Here I collect 12 crystals of space group Amm2 and give their Young's modulus and minimum optical phonon frequency, each calculated with PET-OMAD-S using UPET.

```
crystal      Young's modulus (GPa)  min. optical phonon at Γ (cm⁻¹)
Sc2Zn2CdPt                   123.0                               39
GeSnSbCl                      54.7                               42
Zn3AlPt3Sn                    68.6                               48
LaHfPt2                       84.6                               57
La2SiGe                       60.2                               90
Ti2VPd3Ge3                   167.4                               91
Ti2Pd3MoGe3                  167.3                               93
HfTaSi4                      207.9                               98
Ta2Nb3P5                     264.7                               99
ZrTi2VN2                     320.5                              136
TiAl4W                       189.4                              150
TiNbSi4                      224.1                              159
```

On the whole, the minimum optical phonon frequency is higher where the Young's modulus is higher, though not in every case. The tendency does not hold for Sc2Zn2CdPt and La2SiGe. The Young's modulus of Sc2Zn2CdPt is 123.0 GPa and that of La2SiGe is 60.2 GPa, but the minimum optical phonon frequency of Sc2Zn2CdPt, 39 cm⁻¹, is lower than the 90 cm⁻¹ of La2SiGe. The tendency is likewise broken by Ta2Nb3P5 and TiAl4W: the Young's modulus is higher for Ta2Nb3P5 (264.7 GPa) than for TiAl4W (189.4 GPa), but the minimum optical phonon frequency is lower for Ta2Nb3P5 (99 cm⁻¹) than for TiAl4W (150 cm⁻¹). The 3 crystals that contain platinum have a mean minimum optical phonon frequency of 48 cm⁻¹, the others one of 106 cm⁻¹. I find the highest minimum optical phonon frequency for TiNbSi4, 159 cm⁻¹, and the lowest for Sc2Zn2CdPt, 39 cm⁻¹.